What follows is a table of 10 films with (010) faces that contain cobalt together with their mean nearest-neighbour distance, density of states near the Fermi level, work function and maximum atomic spin moment, each value calculated with PBEsol in Quantum ESPRESSO 7.5.

| crystal | crystal structure | film | mean nearest-neighbour distance (Å) | DOS within 0.2 eV of the Fermi level (states/eV per atom) | work function (eV) | max. spin moment of an atom (μB) |
|---|---|---|---|---|---|---|
| FeCoNi(010) | Imm2 | 7.0 Å | 2.43 | 1.162 | 4.7 | 2.84 |
| FeCoB2(010) | Pmc2_1 | 11.7 Å | 1.92 | 0.727 | 4.8 | 2.01 |
| AlFeCo2(010) | – | 8 Å, Al at the surface | 2.38 | 0.927 | 4.8 | 2.35 |
| Fe2Co2NiPt(010) | Amm2 | 5.5 Å | 2.47 | 1.127 | 4.9 | 2.98 |
| MnFeCo2(010) | – | 8 Å, Mn at the surface | 2.37 | 0.955 | 4.9 | 3.10 |
| Fe3Co(010) | Cmmm | 7.9 Å | 2.39 | 0.887 | 5.0 | 2.73 |
| CoNiPt(010) | Imm2 | 8.9 Å | 2.49 | 1.253 | 5.0 | 2.02 |
| FeCo(010) | Cmmm | 15.9 Å | 2.40 | 0.895 | 5.1 | 2.82 |
| FeCo2Ru(010) | – | 8 Å, Ru at the surface | 2.40 | 1.282 | 5.2 | 2.61 |
| CoNi2Pt2(010) | Imm2 | 7.2 Å | 2.43 | 1.341 | 5.3 | 2.02 |

The highest density of states near the Fermi level in this set belongs to CoNi2Pt2(010) (1.341 states/eV per atom), and the lowest density of states near the Fermi level belongs to FeCoB2(010) (0.727 states/eV per atom). In general, a higher density of states near the Fermi level goes along with a larger mean nearest-neighbour distance in these crystals, with some exceptions. Not every pair fits the tendency. The density of states near the Fermi level of FeCo2Ru(010) (1.282 states/eV per atom) is higher than that of Fe2Co2NiPt(010) (1.127 states/eV per atom), but the mean nearest-neighbour distance of FeCo2Ru(010), 2.40 Å, is smaller than the 2.47 Å found for Fe2Co2NiPt(010). The 4 crystals that contain nickel have a mean density of states near the Fermi level of 1.221 states/eV per atom, while the remaining crystals average 0.946 states/eV per atom.